I ran PBEsol calculations in Quantum ESPRESSO 7.5 for 9 crystals of space group Imm2, and the table gives the density of states near the Fermi level and mean nearest-neighbour distance that came out of them.

\begin{tabular}{lrr}
\hline
crystal & DOS within 0.2 eV of the Fermi level (states/eV per atom) & mean nearest-neighbour distance (Å) \\
\hline
Sc3CoB2C2 & 0.65 & 1.91 \\
Ti2Mo2CN & 0.74 & 2.03 \\
TaCrN2 & 0.55 & 2.10 \\
TiTaN2 & 0.65 & 2.17 \\
ZrHfNbN3 & 0.32 & 2.22 \\
Zr3HfNbN5 & 0.35 & 2.24 \\
V3Co2RuSi3 & 0.52 & 2.33 \\
TiWAsP & 0.26 & 2.48 \\
CuAuSn2 & 0.31 & 2.64 \\
\hline
\end{tabular}

A higher density of states near the Fermi level usually goes with a smaller mean nearest-neighbour distance here. The tendency does not hold for V3Co2RuSi3 and ZrHfNbN3. The density of states near the Fermi level of V3Co2RuSi3 is 0.52 states/eV per atom and that of ZrHfNbN3 is 0.32 states/eV per atom, but the mean nearest-neighbour distance of V3Co2RuSi3, 2.33 Å, is larger than the 2.22 Å of ZrHfNbN3. The density of states near the Fermi level ranges from 0.26 states/eV per atom for TiWAsP to 0.74 states/eV per atom for Ti2Mo2CN.